# Ionisation energy, band gap and mean nearest-neighbour distance of films with (11-20) faces from calculation

Below are 7 films with (11-20) faces. Their ionisation energy, band gap and mean nearest-neighbour distance come from PBE calculations carried out in CP2K 2026.2.

```
crystal         crystal structure                    film  ionisation energy (eV)  band gap (eV)  mean nearest-neighbour distance (Å)
ScAlN2(11-20)                 R3m                   9.8 Å                   4.165           2.00                                1.924
KCaCO3F(11-20)                  –   8 Å, O at the surface                   5.660           3.85                                1.772
Li4PCl(11-20)                R-3m                  10.5 Å                   4.092           1.29                                2.404
SiGe2Pb(11-20)               P3m1                  10.4 Å                   4.505           0.32                                2.511
Cd2AsCl(11-20)               P3m1                   4.5 Å                   5.505           1.78                                2.569
ZnCdSeS(11-20)               P3m1                   4.1 Å                   6.171           2.53                                2.366
LaLuO3(11-20)                   –  8 Å, La at the surface                   4.051           2.76                                2.194
```

Among these crystals, SiGe2Pb(11-20) has the smallest band gap, 0.32 eV, while that of KCaCO3F(11-20) is largest, 3.85 eV. Comparing any two crystals, the one with the larger mean nearest-neighbour distance usually has the smaller band gap. The tendency does not hold for Cd2AsCl(11-20) and Li4PCl(11-20). Although Cd2AsCl(11-20) has the larger mean nearest-neighbour distance, 2.569 Å compared with 2.404 Å, its band gap of 1.78 eV is larger than the 1.29 eV of Li4PCl(11-20).